### Films with (10-10) faces and their calculated minimum direct gap and ionisation energy

We collect here the minimum direct gap and ionisation energy of 6 films with (10-10) faces. Each value was computed with BLYP using VASP. Before these calculations, all structures had been relaxed with PBEsol.

| crystal | crystal structure | film | minimum direct gap (eV) | ionisation energy (eV) |
|---|---|---|---|---|
| Si(10-10) | P6_3/mmc | 6.6 Å, H-capped | 1.250 | 4.56 |
| Cd3TeSe2(10-10) | – | 11 Å, Te at the surface | 0.738 | 4.80 |
| SiC(10-10) | P6_3mc | 5.3 Å, H-capped | 3.427 | 4.96 |
| CdSe(10-10) | – | 11 Å, Se at the surface | 1.139 | 5.41 |
| AlP(10-10) | wurtzite | 10.0 Å | 2.094 | 5.47 |
| Cd3Se2S(10-10) | – | 11 Å, S at the surface | 1.250 | 5.59 |

The minimum direct gap and the ionisation energy do not appear to be related in any clear way in these data. Averaged over the 3 crystals that contain selenium, the minimum direct gap is 1.042 eV. For the rest of the table the mean is 2.257 eV.